## Density of states near the Fermi level, transverse speed of sound and Young's modulus for elemental crystals

For a first look at elemental crystals, the table shows the density of states near the Fermi level, transverse speed of sound and Young's modulus of 14 of them, as calculated with PBEsol in GPAW 26.7.0.

<table>
<tr><th>crystal</th><th>structure</th><th>DOS within 0.2 eV of the Fermi level (states/eV per atom)</th><th>transverse speed of sound (km/s)</th><th>Young's modulus (GPa)</th></tr>
<tr><td>Si</td><td>I4/mmm</td><td>0.4</td><td>4.51</td><td>113.9</td></tr>
<tr><td>Mo</td><td>bcc</td><td>0.6</td><td>3.47</td><td>330.4</td></tr>
<tr><td>Al</td><td>P6_3/mmc</td><td>0.4</td><td>3.30</td><td>80.0</td></tr>
<tr><td>Mg</td><td>P6_3/mmc</td><td>0.4</td><td>3.24</td><td>48.2</td></tr>
<tr><td>Re</td><td>fcc</td><td>0.9</td><td>3.03</td><td>501.6</td></tr>
<tr><td>Ge</td><td>diamond</td><td>0.0</td><td>3.01</td><td>115.5</td></tr>
<tr><td>Ge</td><td>R-3</td><td>0.1</td><td>2.70</td><td>105.3</td></tr>
<tr><td>Ge</td><td>I4/mmm</td><td>0.4</td><td>2.59</td><td>84.3</td></tr>
<tr><td>S</td><td>Pm-3m</td><td>0.4</td><td>2.42</td><td>53.5</td></tr>
<tr><td>Ca</td><td>P6_3/mmc</td><td>1.3</td><td>2.28</td><td>22.0</td></tr>
<tr><td>Ge</td><td>Pm-3m</td><td>0.5</td><td>2.02</td><td>70.2</td></tr>
<tr><td>Sn</td><td>P6_3/mmc</td><td>0.0</td><td>2.02</td><td>59.1</td></tr>
<tr><td>La</td><td>fcc</td><td>1.8</td><td>1.56</td><td>42.0</td></tr>
<tr><td>Pb</td><td>diamond</td><td>0.3</td><td>1.04</td><td>25.1</td></tr>
</table>

If you compare the Young's modulus with the density of states near the Fermi level, no clear pattern shows up in this table.